For 19 crystals of three elements, the Young's modulus and mean nearest-neighbour distance listed in the table are results of calculations carried out with SevenNet at the SevenNet-0 level.

```
crystal	Young's modulus (GPa)	mean nearest-neighbour distance (Å)
ScAlN2 (P4/mmm)	356	2.1573
FeCoB2 (Amm2)	251	1.9611
Al2GaN3 (P3m1)	249	1.9145
TaSiC2 (P6_3mc)	190	1.9337
Ta3NbO8 (P2/m)	187	2.0150
AlIn2N3 (P6_3mc)	159	2.0399
Nb3V3Ga2 (R32)	146	2.5720
AlCoCu2 (P-3m1)	130	2.5658
TiZn2Co (P4/mmm)	125	2.5415
Cu2AgPt (C2/m)	102	2.6610
Fe3Co3S8 (R-3m)	91	2.1801
Al6AsP5 (P-4m2)	86	2.3901
Gd3TiC (Pm-3m)	79	2.7107
CoNi2Sn6 (I4/mmm)	55	2.6976
MgZnSe2 (Cm)	52	2.5162
EuPbTe2 (R-3m)	49	3.2854
Zr6ZnPd (Pm-3)	46	2.8257
GaInSb2 (P3m1)	34	2.7518
RbCdBr3 (cubic perovskite)	27	3.0186
```

Of the crystals in the table, ScAlN2 has the highest Young's modulus, at 356 GPa, while RbCdBr3 has the lowest, at 27 GPa. Taken together, the entries show the mean nearest-neighbour distance falling as the Young's modulus grows in most cases, so that a higher Young's modulus mostly goes with a smaller mean nearest-neighbour distance. A counterexample is provided by Nb3V3Ga2, whose Young's modulus is higher than that of Fe3Co3S8 (146 GPa against 91 GPa) while its mean nearest-neighbour distance is larger (2.5720 Å against 2.1801 Å). A further exception is found in Cu2AgPt and MgZnSe2: Cu2AgPt has the higher Young's modulus (102 GPa against 52 GPa), yet its mean nearest-neighbour distance of 2.6610 Å is larger than the 2.5162 Å of MgZnSe2. Those 3 crystals in the table that contain nitrogen show a mean Young's modulus of 255 GPa, the rest one of 103 GPa.